Here we look at 10 films with (010) faces. Their density of states near the Fermi level, work function and surface energy were calculated with PBE, using GPAW, and are given in the table.

```
crystal         crystal structure    film  DOS within 0.2 eV of the Fermi level (states/eV per atom)  work function (eV)  surface energy (J/m²)
TaNb(010)                    Cmme   9.4 Å                                                        1.4                 4.6                  2.226
FeCoB(010)                   Ima2   5.0 Å                                                        0.9                 3.8                  3.077
CoNiGe2(010)               Pmn2_1  10.7 Å                                                        0.8                 4.7                  2.100
Al2CoCu(010)               Pmc2_1   5.1 Å                                                        0.8                 4.5                  1.558
VRuO4(010)                   Cmmm  13.3 Å                                                        0.7                 6.2                  0.503
NbWSi2Ge2(010)               Amm2   7.0 Å                                                        0.7                 4.3                  1.884
TiPtSi2(010)               Pmc2_1   9.4 Å                                                        0.6                 4.8                  1.259
CuSe2(010)                   Pnnm  18.7 Å                                                        0.5                 5.1                  0.140
WSiGe(010)                   Cmcm  12.1 Å                                                        0.5                 4.3                  1.823
AlCuPt(010)                  Ima2  13.1 Å                                                        0.3                 4.7                  1.095
```

TaNb(010) comes out with the highest density of states near the Fermi level in the table, 1.4 states/eV per atom, while AlCuPt(010) has the lowest, 0.3 states/eV per atom. Crystals with a higher density of states near the Fermi level mostly also have a higher surface energy. VRuO4(010) and WSiGe(010) depart from this pattern. The density of states near the Fermi level is higher for VRuO4(010) (0.7 states/eV per atom) than for WSiGe(010) (0.5 states/eV per atom), yet the surface energy of VRuO4(010), at 0.503 J/m², is lower than the 1.823 J/m² found for WSiGe(010).